### Grüneisen parameter, elastic constant C12 and longitudinal speed of sound for crystals of four elements

This table holds calculated Grüneisen parameter, elastic constant C12 and longitudinal speed of sound for 7 crystals of four elements. The method is PET-OMAD-S, and the program is UPET.

| crystal | Grüneisen parameter at 300 K | C12 (GPa) | longitudinal speed of sound (km/s) |
|---|---|---|---|
| Al2InAs2P (I-4m2) | 0.45 | 32.72 | 5.2 |
| BaZnAsF (P4/nmm) | 1.49 | 26.61 | 3.9 |
| BeCd2Te2S (I-4m2) | 0.74 | 24.07 | 3.8 |
| ZnBeCdTe3 (P3m1) | 0.68 | 29.94 | 3.6 |
| Cs2NaInF6 (Fm-3m) | 1.60 | 24.55 | 3.6 |
| Ba2CuIO2 (R-3m) | 1.18 | 35.36 | 3.4 |
| AlInCdSe4 (I-4) | 0.62 | 25.11 | 3.3 |

In this table, longitudinal speed of sound and Grüneisen parameter show no clear relation. The highest longitudinal speed of sound belongs to Al2InAs2P (5.2 km/s), the lowest to AlInCdSe4 (3.3 km/s). Some of these crystals exist only on paper, and calculations like these do not show which can be made.